## Point defects in crystals that contain sulfur: maximum shift of a host atom, defect formation energy and outward shift of the neighbours

The table lists the maximum shift of a host atom, defect formation energy and outward shift of the neighbours of 7 point defects in crystals that contain sulfur, calculated with PET-MAD-S 1.6+D3(BJ) in UPET 0.3.1.

| crystal | crystal structure | defect | max. shift of a host atom (Å) | defect formation energy (eV) | mean outward shift of neighbours (Å) |
|---|---|---|---|---|---|
| Mo2Se3S | P3m1 | S-on-Se antisite (site 1 of 3), cell of 24 atoms | 0.024 | -0.5 | -0.023 |
| Zr2Se3S | Cm | Se-on-S antisite, cell of 36 atoms | 0.029 | 0.5 | 0.027 |
| ZrHf2Se3S3 | P3m1 | Zr-on-Hf antisite (site 1 of 2), cell of 36 atoms | 0.033 | 0.0 | 0.019 |
| Mo4Te3SeS4 | Pm | Se-on-Te antisite (site 3 of 3), cell of 24 atoms | 0.072 | -0.7 | -0.064 |
| W2SeS3 | P3m1 | W vacancy (next to 6 S), cell of 23 atoms | 0.089 | 5.6 | 0.011 |
| SnS2 | – | S-on-Sn antisite, sheet, cell of 36 atoms | 0.126 | 4.1 | -0.119 |
| WMo3Se4S4 | P3m1 | Mo vacancy (next to 3 S and 3 Se), cell of 35 atoms | 0.145 | 5.6 | -0.019 |

A tendency is seen for the maximum shift of a host atom to be larger where the defect formation energy is higher. One deviation is found for the Se-on-S antisite in Zr2Se3S and the Se-on-Te antisite in Mo4Te3SeS4. The defect formation energy is 0.5 eV for the Se-on-S antisite in Zr2Se3S and -0.7 eV for the Se-on-Te antisite in Mo4Te3SeS4, while the maximum shift of a host atom is 0.029 Å and 0.072 Å, so the maximum shift of a host atom of the Se-on-S antisite in Zr2Se3S is smaller despite its higher defect formation energy. Neutral defects are considered, with energies referenced to the pure elements for the atoms exchanged.